Results for crystals that contain oxygen: density and band gap

We calculated density and band gap for 10 crystals that contain oxygen. The runs used PBEsol in VASP. Results are in the table.

```
crystal      structure  density (g/cm³)  band gap (eV)
ThSiO4        I4_1/amd            6.707          5.034
La8Se3S5O4          P1            5.761          2.089
NbAlO4            Cmmm            4.940          1.423
CdO2              Pa-3            6.390          1.249
KGe2BiO6         I-42m            7.406          1.169
TaCuO3            R-3c            8.871          0.744
GaInAg2O4         P2/c            7.285          0.382
Hf4Cu3SnO12       Im-3            8.764          0.178
FeCoBi2O6         C2/m            9.364          0.000
MgHgO2           P-4m2            7.364          0.000
```

The density ranges from 4.940 g/cm³ for NbAlO4 to 9.364 g/cm³ for FeCoBi2O6. In most cases, a higher density goes with a smaller band gap. TaCuO3 and MgHgO2 do not fit. With 8.871 g/cm³ against 7.364 g/cm³, TaCuO3 has the higher density. Its band gap, 0.744 eV, is nonetheless larger than that of MgHgO2, 0.000 eV. Not every crystal here is known to be possible to make. Some exist only on paper. Calculations of this kind do not settle that.